### Calculated density and lattice parameter a for crystals with the rock-salt structure that contain hafnium

The values of density and lattice parameter a shown here for 7 crystals with the rock-salt structure that contain hafnium were obtained from calculations with PBE, run in VASP. The mean atomic mass depends only on the formula of a crystal and is therefore not part of the calculated results.

| crystal | density (g/cm³) | mean atomic mass (u) | a (Å) |
|---|---|---|---|
| HfTa | 13.2 | 179.72 | 5.650 |
| NdHf | 8.8 | 161.37 | 6.241 |
| HfBr | 9.9 | 129.20 | 5.564 |
| CaHf | 5.7 | 109.28 | 6.322 |
| HfC | 12.6 | 95.25 | 4.647 |
| HfB | 11.1 | 94.65 | 4.836 |
| HfH | 12.8 | 89.75 | 4.535 |

In most pairs of crystals, the one with the larger lattice parameter a also has the higher mean atomic mass. The comparison of CaHf with HfTa runs against the tendency: the lattice parameter a of CaHf is larger (6.322 Å against 5.650 Å), whereas its mean atomic mass is lower (109.28 u against 179.72 u). Among these crystals, CaHf has the largest lattice parameter a, 6.322 Å, and HfH has the smallest, 4.535 Å.